The table lists the surface energy and work function of 9 films that contain copper. All values were calculated with PBE in GPAW 26.7.0.

<table>
<tr><th>crystal</th><th>crystal structure</th><th>film</th><th>surface energy (J/m²)</th><th>work function (eV)</th></tr>
<tr><td>Sr2CuO4(001)</td><td>I4/mmm</td><td>12.4 Å</td><td>0.51</td><td>3.8</td></tr>
<tr><td>Al2CuAg2(001)</td><td>C2/m</td><td>13.9 Å</td><td>0.95</td><td>4.1</td></tr>
<tr><td>Al4Cu3(100)</td><td>C2/m</td><td>13.1 Å</td><td>1.01</td><td>4.3</td></tr>
<tr><td>AlInCu(110)</td><td>half-Heusler</td><td>10.8 Å</td><td>0.84</td><td>4.4</td></tr>
<tr><td>Ni2Cu3(001)</td><td>C2/m</td><td>8.0 Å</td><td>2.26</td><td>4.5</td></tr>
<tr><td>ScCuP2(100)</td><td>P4/nmm</td><td>5.4 Å</td><td>1.40</td><td>4.6</td></tr>
<tr><td>ZrCuSiAs(100)</td><td>P4/nmm</td><td>5.5 Å</td><td>1.67</td><td>4.6</td></tr>
<tr><td>NiCu(110)</td><td>P4/mmm</td><td>7.1 Å</td><td>1.85</td><td>4.8</td></tr>
<tr><td>CuPd(110)</td><td>CsCl type</td><td>10.7 Å</td><td>1.38</td><td>5.0</td></tr>
</table>

Crystals with a higher surface energy mostly have a larger work function as well. Compare Ni2Cu3(001) with CuPd(110). The surface energy is higher for Ni2Cu3(001) (2.26 J/m² against 1.38 J/m²). The work function is smaller for Ni2Cu3(001) (4.5 eV against 5.0 eV). This runs against the tendency. The mean surface energy is 0.93 J/m² for the 3 crystals that contain aluminium. It is 1.51 J/m² for all other crystals. No crystal in the table has a surface energy above that of Ni2Cu3(001), which is 2.26 J/m². None has a surface energy below that of Sr2CuO4(001), which is 0.51 J/m².